The table covers 11 crystals that contain nickel. Their Fermi velocity and density of states near the Fermi level were obtained from calculations with PBE+rVV10L in VASP. The structures used here come from an earlier relaxation with PBE. No calculation is involved in the mean atomic mass. It is fixed by the formula.

| crystal | structure | mean atomic mass (u) | mean Fermi velocity (×10⁵ m/s) | DOS within 0.2 eV of the Fermi level (states/eV per atom) |
|---|---|---|---|---|
| NiBi | NiAs type | 133.8 | 5.895 | 0.66 |
| Ni2RuSi | Heusler | 61.6 | 1.720 | 1.19 |
| NiAgSn2 | P-3m1 | 101.0 | 7.581 | 0.44 |
| GaNi2Ru | Heusler | 72.0 | 1.617 | 1.44 |
| Ni2RuSn | Heusler | 84.3 | 1.530 | 1.31 |
| NiAuSn2 | P-3m1 | 123.3 | 7.208 | 0.46 |
| NiPdSn2 | P-3m1 | 100.6 | 7.074 | 0.53 |
| NiCuSn2 | P-3m1 | 89.9 | 8.397 | 0.41 |
| NiMoSi | half-Heusler | 60.9 | 2.021 | 0.92 |
| Ni2RuGe | Heusler | 72.8 | 1.683 | 1.32 |
| FeNiPt | Imm2 | 103.2 | 3.406 | 0.83 |

Of all entries, the Fermi velocity is highest for NiCuSn2, at 8.397 ×10⁵ m/s, and lowest for Ni2RuSn, at 1.530 ×10⁵ m/s. Density of states near the Fermi level and Fermi velocity mostly move in opposite directions in this set. Compare GaNi2Ru and Ni2RuSn: density of states near the Fermi level 1.44 states/eV per atom and 1.31 states/eV per atom, Fermi velocity 1.617 ×10⁵ m/s and 1.530 ×10⁵ m/s. Despite the higher density of states near the Fermi level, GaNi2Ru has the higher Fermi velocity. The mean Fermi velocity is 1.637 ×10⁵ m/s for the 4 crystals that contain ruthenium and 5.940 ×10⁵ m/s for all others.